# Outward shift of the neighbours, defect formation energy and maximum shift of a host atom of point defects in crystals that contain carbon

Values for outward shift of the neighbours, defect formation energy and maximum shift of a host atom of 10 point defects in crystals that contain carbon come from SevenNet-l3i5+D3(BJ) calculations run in SevenNet 0.13.0.

| crystal | crystal structure | defect | mean outward shift of neighbours (Å) | defect formation energy (eV) | max. shift of a host atom (Å) |
|---|---|---|---|---|---|
| Be3CS | P3m1 | Be vacancy (6-fold site), −1.2% biaxial strain in the (0001) plane, cell of 34 atoms | 0.0 | 1.13 | 1.56 |
| Si5SnC6 | P31m | C vacancy (site 3 of 3), cell of 35 atoms | 0.0 | 1.64 | 0.46 |
| SrC2 | I4/mmm | C vacancy, cell of 23 atoms | -0.6 | 2.98 | 0.60 |
| Si6GeC5 | P31m | Ge-on-C antisite (site 1 of 2), cell of 36 atoms | 0.4 | 3.54 | 0.41 |
| Si3SnC4 | P3m1 | Sn vacancy, cell of 31 atoms | 0.0 | 3.81 | 0.31 |
| ZrSnC2 | P3m1 | Sn vacancy (site 3 of 4), cell of 47 atoms | 1.5 | 3.98 | 1.93 |
| Al2CS | Cm | Al vacancy (4-fold site), −1.6% biaxial strain in the (11-20) plane, cell of 31 atoms | 0.5 | 4.32 | 0.46 |
| KCaCO3F | P-6m2 | K vacancy, cell of 27 atoms | 0.1 | 4.37 | 0.27 |
| SiC | I-4m2 | C-on-Si antisite, +1% biaxial strain in the (001) plane, cell of 32 atoms | -0.2 | 4.98 | 0.18 |
| Si4SnC5 | I-4 | Si vacancy, cell of 29 atoms | 0.2 | 7.17 | 0.25 |

The Sn vacancy in ZrSnC2 has the largest maximum shift of a host atom (1.93 Å), the C-on-Si antisite in SiC the smallest (0.18 Å). A larger maximum shift of a host atom usually goes with a lower defect formation energy. The Sn vacancy in ZrSnC2 breaks the pattern relative to the C vacancy in Si5SnC6, with a larger maximum shift of a host atom (1.93 Å vs 0.46 Å) but a higher defect formation energy (3.98 eV vs 1.64 eV). The Sn vacancy in Si3SnC4 and the Al vacancy in Al2CS go against the trend too. The maximum shift of a host atom is larger for the Al vacancy in Al2CS (0.46 Å against 0.31 Å), but the defect formation energy of the Al vacancy in Al2CS is higher (4.32 eV against 3.81 eV). The maximum shift of a host atom averages 0.32 Å over the 5 crystals that contain silicon and 0.96 Å over the rest. These are neutral defects. Atoms added or removed are taken from or put into the pure elements.